The table below lists the band gap, volume per atom and formation energy of 15 crystals of space group I-4m2. I calculated all values with vdW-DF-cx in SIESTA.

| crystal | band gap (eV) | volume per atom (Å³) | formation energy (eV/atom) |
|---|---|---|---|
| Y2AsPO8 | 3.897 | 12.6 | −2.7395 |
| HfBN2Cl | 2.818 | 13.4 | −1.4573 |
| ZrBN2Cl | 2.493 | 13.7 | −1.4458 |
| Mg2Zn3O5 | 1.511 | 12.1 | −2.1528 |
| Sc2H2C | 0.870 | 16.8 | −0.2992 |
| In2H2C | 0.679 | 18.8 | 0.7422 |
| Y2H2C | 0.437 | 21.2 | −0.2385 |
| Sc2SnTe4 | 0.234 | 30.7 | −0.8776 |
| Mg2Co3O5 | 0.000 | 11.4 | −1.5672 |
| Y2AsPS8 | 0.000 | 24.0 | −0.9962 |
| GeBiSbS4 | 0.000 | 24.0 | −0.3489 |
| GeBiSbTe4 | 0.000 | 32.7 | −0.0221 |
| GeBiSbSe4 | 0.000 | 27.2 | −0.2114 |
| CdHg4Te5 | 0.000 | 35.2 | −0.1623 |
| Ge2Sn3C | 0.000 | 24.8 | 0.4756 |

CdHg4Te5 has the largest volume per atom here (35.2 Å³), while Mg2Co3O5 sits at the other end with 11.4 Å³. The volume per atom and the formation energy largely move in step: the larger the one, the higher the other, as a rule. The rule does not hold for Sc2SnTe4 compared with In2H2C. Its volume per atom is larger (30.7 Å³ versus 18.8 Å³), but its formation energy is lower (−0.8776 eV/atom versus 0.7422 eV/atom). Y2AsPS8 and Sc2H2C also go against the trend. With 24.0 Å³, the volume per atom of Y2AsPS8 is larger than the 16.8 Å³ of Sc2H2C, but its formation energy is lower, at −0.9962 eV/atom compared with −0.2992 eV/atom. The volume per atom increases step by step as one element moves down its group: GeBiSbS4 24.0 Å³, GeBiSbSe4 27.2 Å³, GeBiSbTe4 32.7 Å³.